For 12 crystals that contain tellurium we calculated the formation energy and density with PBE+D3 in Quantum ESPRESSO 7.5, and the table collects those values. The mean atomic mass isn't something we calculated. It follows directly from the formula.

```
crystal    structure  formation energy (eV/atom)  mean atomic mass (u)  density (g/cm³)
HgTe        wurtzite                      -0.068                   164             7.70
HgZnTe2        P-4m2                      -0.232                   130             6.82
HgTe       NiAs type                       0.040                   164             9.60
MgZnTe2        P-4m2                      -0.621                    86             4.65
ZnPbTe2        P-4m2                      -0.236                   132             5.93
ZnCdTe2        P-4m2                      -0.398                   108             5.70
HgTe       rock salt                      -0.028                   164             9.79
Sb2Te3          R-3m                      -0.134                   125             6.41
Zn4HgTe5        Imm2                      -0.339                   110             6.15
Cd4HgTe5        Imm2                      -0.336                   129             6.11
MgZnCdTe3       P3m1                      -0.543                    97             5.04
Bi2Te3          R-3m                      -0.241                   160             7.71
```

For formation energy, the two ends are HgTe (NiAs type) at 0.040 eV/atom and MgZnTe2 at -0.621 eV/atom. So formation energy and mean atomic mass tend to rise together, and a higher formation energy generally means a higher mean atomic mass. If you compare Sb2Te3 with Bi2Te3, it goes against the trend. Sb2Te3 has the higher formation energy (-0.134 eV/atom against -0.241 eV/atom), and still its mean atomic mass (125 u) is lower than that of Bi2Te3 (160 u).